# Mean nearest-neighbour distance and median optical transition energy computed for crystals of space group I-4

For 8 crystals of space group I-4, mean nearest-neighbour distance and median optical transition energy were calculated with PBEsol using VASP and are tabulated below.

```json
[
  {"crystal": "Zn4SiGeO8", "mean nearest-neighbour distance (Å)": 1.778, "median optical transition energy (eV)": 9.666},
  {"crystal": "Na2AlBS4", "mean nearest-neighbour distance (Å)": 2.189, "median optical transition energy (eV)": 6.405},
  {"crystal": "ZnCu2GeS4", "mean nearest-neighbour distance (Å)": 2.268, "median optical transition energy (eV)": 4.180},
  {"crystal": "MgBeGe2P4", "mean nearest-neighbour distance (Å)": 2.268, "median optical transition energy (eV)": 4.142},
  {"crystal": "Sc2CuAgS4", "mean nearest-neighbour distance (Å)": 2.354, "median optical transition energy (eV)": 3.938},
  {"crystal": "MgAg2GeSe4", "mean nearest-neighbour distance (Å)": 2.467, "median optical transition energy (eV)": 3.714},
  {"crystal": "MgAg2SnSe4", "mean nearest-neighbour distance (Å)": 2.577, "median optical transition energy (eV)": 3.389},
  {"crystal": "CdCu2SiTe4", "mean nearest-neighbour distance (Å)": 2.575, "median optical transition energy (eV)": 2.891}
]
```

The highest median optical transition energy belongs to Zn4SiGeO8, at 9.666 eV. The lowest median optical transition energy belongs to CdCu2SiTe4, at 2.891 eV. A higher median optical transition energy tends to go with a smaller mean nearest-neighbour distance, with some exceptions. MgAg2SnSe4 is an exception: its median optical transition energy is higher than that of CdCu2SiTe4 (3.389 eV against 2.891 eV), yet its mean nearest-neighbour distance is larger (2.577 Å against 2.575 Å).